The table below lists the defect formation energy, outward shift of the neighbours and maximum shift of a host atom of 10 point defects in crystals that contain silicon, all calculated with PBEsol in GPAW.

| crystal | crystal structure | defect | defect formation energy (eV) | mean outward shift of neighbours (Å) | max. shift of a host atom (Å) |
|---|---|---|---|---|---|
| ZrSiTe | P4/nmm | Si-on-Te antisite, cell of 24 atoms | 1.30 | -0.038 | 0.08 |
| TiSiGe | F222 | Ti vacancy (next to 6 Ge and 4 Si), cell of 35 atoms | 3.72 | -0.049 | 0.12 |
| BeCo2Si | Heusler | Co-on-Be antisite, cell of 32 atoms | 1.94 | 0.045 | 0.04 |
| Si3Ge5 | Pmm2 | Ge vacancy (next to 1 Ge and 3 Si), cell of 31 atoms | 3.38 | -0.294 | 0.43 |
| SiC | R3m | Si-on-C antisite (site 2 of 5), cell of 40 atoms | 5.06 | 0.231 | 0.31 |
| SiGe | P3m1 | Ge vacancy (site 2 of 4), cell of 31 atoms | 2.97 | -0.275 | 0.28 |
| TiTaSiGe | Pmm2 | Ti-on-Ta antisite, cell of 32 atoms | -0.63 | -0.017 | 0.08 |
| SiGe7 | Cmm2 | Si-on-Ge antisite (site 2 of 4), −1% biaxial strain in the (110) plane, cell of 32 atoms | 0.05 | -0.040 | 0.04 |
| SiGe4Sn | Cm | Sn-on-Ge antisite (site 8 of 8), cell of 36 atoms | 0.14 | 0.123 | 0.14 |
| TiSiC2 | P6_3mc | C vacancy (next to 3 Si and 1 Ti), cell of 31 atoms | 1.86 | 0.019 | 0.21 |

The outward shift of the neighbours does not follow the maximum shift of a host atom in any recognisable pattern across this set. The 6 crystals that contain germanium have a mean outward shift of the neighbours of -0.092 Å, while the others average 0.064 Å. Of all the crystals in the table, the Si-on-C antisite in SiC has the largest outward shift of the neighbours at 0.231 Å, while the Ge vacancy in Si3Ge5 has the smallest at -0.294 Å. These energies describe neutral defects, where atoms are exchanged with the pure elements.